Listed here are 11 point defects in crystals that contain titanium with their substitution energy, change in volume per atom and distance to the site's neighbours. All values were calculated with PET-OMat-S+D3(BJ) in UPET.

| crystal | crystal structure | defect | substitution energy (eV) | change in volume (%) | mean distance to neighbours (Å) |
|---|---|---|---|---|---|
| Hf3TiO8 | I-42m | Zr-doped, cell of 24 atoms | 0.3 | 0.348 | 2.06 |
| KLaTi2O6 | P4/mmm | Hf-doped, cell of 40 atoms | -1.1 | 2.091 | 2.04 |
| HfTiO4 | F-43m | Er-doped, cell of 24 atoms | 2.6 | 3.205 | 2.09 |
| Sr2Ti3O8 | C2/m | Ta-doped, cell of 26 atoms | 0.8 | 1.644 | 2.02 |
| HfTiCl8 | P2 | Zr-doped, cell of 40 atoms | -1.3 | 1.359 | 2.50 |
| TiPtSn | half-Heusler | V-doped, cell of 24 atoms | 1.6 | -0.529 | 2.65 |
| TiPtGe | half-Heusler | Co-doped, cell of 24 atoms | 0.6 | -2.020 | 2.45 |
| Ti2BrN2Cl | R3m | Se-doped, cell of 24 atoms | 2.1 | 0.119 | 2.80 |
| Ti2CO2 | I-4m2 | P-doped, cell of 25 atoms | -1.4 | 3.351 | 2.50 |
| Ba3HfTi2O9 | Pmm2 | Sr-doped, cell of 30 atoms | -0.1 | -1.263 | 2.87 |
| ZrHfTi2O8 | P2 | Ta-doped, cell of 24 atoms | 0.9 | 2.250 | 1.95 |

At 2.6 eV, the substitution energy of Er-doped HfTiO4 is the highest in the table, while P-doped Ti2CO2 has the lowest, -1.4 eV. No clear connection between change in volume per atom and substitution energy appears in these data.